**Calculated Fermi velocity and density of states near the Fermi level of crystals that contain nickel**

Calculations with LDA in FLEUR supply the Fermi velocity and density of states near the Fermi level of 12 crystals that contain nickel, and these values make up the table below. The column of mean atomic masses is derived from the formulas and not from the calculations.

| crystal | structure | mean Fermi velocity (×10⁵ m/s) | mean atomic mass (u) | DOS within 0.2 eV of the Fermi level (states/eV per atom) |
|---|---|---|---|---|
| NiSi2 | fluorite | 6.663 | 38.3 | 0.3 |
| Fe2CoNi | P4/mmm | 2.114 | 57.3 | 1.6 |
| NiO | P6_3/mmc | 3.396 | 37.3 | 0.9 |
| TiAlNi2 | Heusler | 2.922 | 48.1 | 0.8 |
| CdNiPt2 | C2/m | 3.353 | 140.3 | 1.0 |
| TiNiCu | I4mm | 3.583 | 56.7 | 0.5 |
| InNiPt2 | C2/m | 4.091 | 140.9 | 0.7 |
| LiNiCu2 | P4/mmm | 5.168 | 48.2 | 0.5 |
| FeNi3 | Cu3Au type | 2.983 | 58.0 | 0.8 |
| AlNi2Mo | Heusler | 3.363 | 60.1 | 0.8 |
| ZnNiPt2 | C2/m | 3.484 | 128.6 | 0.9 |
| NiCu2Hg | P4/mmm | 5.859 | 96.6 | 0.3 |

In most cases, the crystals whose Fermi velocity is higher are those whose density of states near the Fermi level is lower. Consider, as a counterexample, NiO and TiAlNi2. The Fermi velocity is 3.396 ×10⁵ m/s for NiO and 2.922 ×10⁵ m/s for TiAlNi2, whereas the density of states near the Fermi level is 0.9 states/eV per atom and 0.8 states/eV per atom, so the density of states near the Fermi level of NiO is higher despite its higher Fermi velocity. For the 3 crystals that contain copper, the mean Fermi velocity amounts to 4.870 ×10⁵ m/s, compared with 3.597 ×10⁵ m/s for the remainder of the table.